Using BEEF-vdW in VASP 6.6.1, we computed the formation energy, minimum optical phonon frequency and mean nearest-neighbour distance of 8 crystals that contain lead. The table summarizes these results. The mean atomic mass follows from the composition. It is not an output of the calculations.

```
crystal,structure,formation energy (eV/atom),min. optical phonon at Γ (cm⁻¹),mean atomic mass (u),mean nearest-neighbour distance (Å)
FeCo2Pb,Heusler,0.3392,142.97,95.23,2.663
Sr2PbO4,I4/mmm,-2.0610,-55.81,63.78,2.227
Fe2CoPb,F-43m,0.3797,146.32,94.46,2.662
MgSnPbS3,P3m1,-0.8214,43.29,74.40,2.825
CdPbP2,I-42d,0.1050,46.65,95.39,2.632
NbAlPb2O6,Fm-3m,-2.2164,45.70,63.03,2.130
MgSnPbTe3,P3m1,-0.4891,35.69,122.17,3.146
MgBePb2As4,I-4,-0.0650,48.85,93.43,2.462
```

The minimum optical phonon frequency spans from -55.81 cm⁻¹ for Sr2PbO4 to 146.32 cm⁻¹ for Fe2CoPb. Crystals with a higher formation energy tend to have a higher minimum optical phonon frequency. The trend is not strict. MgSnPbTe3 and NbAlPb2O6 run against this trend. MgSnPbTe3 has the higher formation energy (-0.4891 eV/atom against -2.2164 eV/atom). Yet its minimum optical phonon frequency is lower (35.69 cm⁻¹ against 45.70 cm⁻¹). A negative phonon frequency in this table corresponds to an imaginary mode. This result implies that the crystal is not stable in the given structure.